**Table of volume per atom and longitudinal speed of sound for crystals that contain cadmium**

The table lists the volume per atom and longitudinal speed of sound of 8 crystals that contain cadmium, calculated with PET-OMAD-S in UPET.

```
crystal,volume per atom (Å³),longitudinal speed of sound (km/s)
CdSnSe2 (R3m),28.43,3.16
TlCd2AgSe4 (I-42m),28.26,3.34
Zn3Cd5Te8 (Cm),31.78,3.36
ZnCdTe2 (P-4m2),31.02,3.39
CdPt3 (Cu3Au type),15.73,3.84
MgCd3Se2S2 (P3m1),25.91,3.91
Cd3SnS4 (P4/mmm),20.59,4.39
CdSnN2 (R3m),15.70,4.94
```

Extremes of longitudinal speed of sound: maximum 4.94 km/s (CdSnN2), minimum 3.16 km/s (CdSnSe2). Crystals with a higher longitudinal speed of sound tend to have a smaller volume per atom.

Counter to this, Zn3Cd5Te8 combines a higher longitudinal speed of sound than CdSnSe2 (3.36 km/s against 3.16 km/s) with a larger volume per atom (31.78 Å³ against 28.43 Å³). Similar longitudinal speed of sound does not imply similar volume per atom: CdPt3 and MgCd3Se2S2 have values of longitudinal speed of sound of 3.84 km/s and 3.91 km/s, yet values of volume per atom of 15.73 Å³ and 25.91 Å³.